# Computed mean nearest-neighbour distance and density of states near the Fermi level for crystals that contain gold

The table lists the calculated mean nearest-neighbour distance and density of states near the Fermi level of 13 crystals that contain gold, obtained with r2SCAN in GPAW. Mean atomic masses are taken from the formulas, not from the calculations.

| crystal | structure | mean nearest-neighbour distance (Å) | mean atomic mass (u) | DOS within 0.2 eV of the Fermi level (states/eV per atom) |
|---|---|---|---|---|
| Ga2Au | antifluorite | 2.645 | 112.1 | 0.29 |
| AlAu | R-3m | 2.703 | 112.0 | 0.33 |
| Cu2AuSn | Pmmn | 2.706 | 110.7 | 0.25 |
| AlAu | CsCl type | 2.761 | 112.0 | 0.31 |
| AuW | CsCl type | 2.790 | 190.4 | 1.18 |
| Zn2AuGe | F-43m | 2.793 | 100.1 | 0.45 |
| Cd2Au | antifluorite | 2.816 | 140.6 | 0.39 |
| InAgAu2Sn4 | P2/m | 2.833 | 136.4 | 0.41 |
| BaAu5 | P6/mmm | 2.933 | 187.0 | 0.46 |
| AgAu2Sn | Pmm2 | 2.936 | 155.1 | 0.28 |
| NaAu2 | cubic Laves | 2.952 | 139.0 | 0.23 |
| LiInAuSn | F-43m | 2.984 | 109.4 | 0.43 |
| Na2AuSn | F-43m | 3.025 | 90.4 | 0.35 |

In the table, the highest density of states near the Fermi level belongs to AuW (1.18 states/eV per atom) and the lowest density of states near the Fermi level to NaAu2 (0.23 states/eV per atom). The mean atomic mass and the density of states near the Fermi level show no clear relation in this table. AuW and BaAu5 have nearly the same mean atomic mass (190.4 u and 187.0 u) but clearly different values of density of states near the Fermi level (1.18 states/eV per atom and 0.46 states/eV per atom).